Crystals that contain oxygen: formation energy and minimum direct gap

For 11 crystals that contain oxygen, the following table gives the formation energy and minimum direct gap as calculated with LDA in GPAW. We did not calculate the mean atomic mass. It is simply worked out from the chemical formula.

| crystal | structure | formation energy (eV/atom) | mean atomic mass (u) | minimum direct gap (eV) |
|---|---|---|---|---|
| MgSi2O4 | Imma | -2.550 | 21 | 1.944 |
| Ba3ZrHf2O9 | P4/mmm | -3.703 | 67 | 3.453 |
| Si3SnO8 | P3m1 | -2.566 | 28 | 3.226 |
| BaSrZr2O6 | Pmm2 | -3.663 | 50 | 3.465 |
| YTaGe2O6 | Fm-3m | -2.191 | 51 | 1.384 |
| Ca2NbAlO6 | Fm-3m | -3.359 | 30 | 3.099 |
| B6O | R-3m | -0.801 | 12 | 2.006 |
| Bi2SeO2 | I4/mmm | -1.183 | 106 | 1.536 |
| ZrO2 | I4_1/amd | -3.814 | 41 | 4.152 |
| ZrGe2O6 | C222 | -2.332 | 37 | 4.255 |
| ZrHfO4 | I-4m2 | -3.823 | 56 | 4.296 |

No crystal here goes above the minimum direct gap of ZrHfO4, which is 4.296 eV, or below that of YTaGe2O6, which is 1.384 eV. As a rule of thumb, the minimum direct gap tends to be smaller where the formation energy is higher. There are exceptions.

ZrGe2O6 goes against this: its formation energy is higher than that of Ba3ZrHf2O9 (-2.332 eV/atom against -3.703 eV/atom), yet its minimum direct gap is larger (4.255 eV against 3.453 eV). B6O and YTaGe2O6 also go against the trend: B6O has the higher formation energy (-0.801 eV/atom against -2.191 eV/atom), yet its minimum direct gap of 2.006 eV is larger than the 1.384 eV of YTaGe2O6. The 5 crystals that contain zirconium have a mean minimum direct gap of 3.924 eV. The others average 2.199 eV. With formation energy values of -2.550 eV/atom and -2.566 eV/atom, MgSi2O4 and Si3SnO8 are hard to tell apart, but their minimum direct gap of 1.944 eV and 3.226 eV sets them clearly apart.